The table contains 14 crystals of four elements together with their densities of states near the Fermi level, which were calculated with PBE in FLEUR. No calculation was needed for the mean atomic mass, as it was obtained from the formula of each crystal.

\begin{tabular}{lrr}
\hline
crystal & mean atomic mass (u) & DOS within 0.2 eV of the Fermi level (states/eV per atom) \\
\hline
Zn2PbSe2S (P-3m1) & 88 & 0.061 \\
ZnSn3Se2S2 (I4/mmm) & 80 & 0.110 \\
Sr2LaTaAs4 (C2/m) & 99 & 0.203 \\
Ni3RuSi3Ge (Pm) & 54 & 0.259 \\
NaCrWS4 (P2/m) & 55 & 0.274 \\
Zn4GaAgOs2 (R-3m) & 102 & 0.369 \\
Ba2TiRuO6 (P4/mmm) & 52 & 0.380 \\
TiMoCN (R3m) & 42 & 0.393 \\
La2AlRuO6 (C2/m) & 50 & 0.458 \\
TiFeNiPt (Pmmm) & 89 & 0.478 \\
AlIn3AsP3 (Pmmm) & 67 & 0.528 \\
Sr2MnReBi4 (I-4m2) & 157 & 0.556 \\
Ti2NbRu4Mo (Pmmm) & 86 & 0.880 \\
CoNi2Ir3Si3 (P3m1) & 93 & 0.882 \\
\hline
\end{tabular}

CoNi2Ir3Si3 came out with the highest density of states near the Fermi level, 0.882 states/eV per atom, and Zn2PbSe2S with the lowest density of states near the Fermi level, 0.061 states/eV per atom. Sorting the crystals by mean atomic mass did not bring them into any recognisable order of density of states near the Fermi level.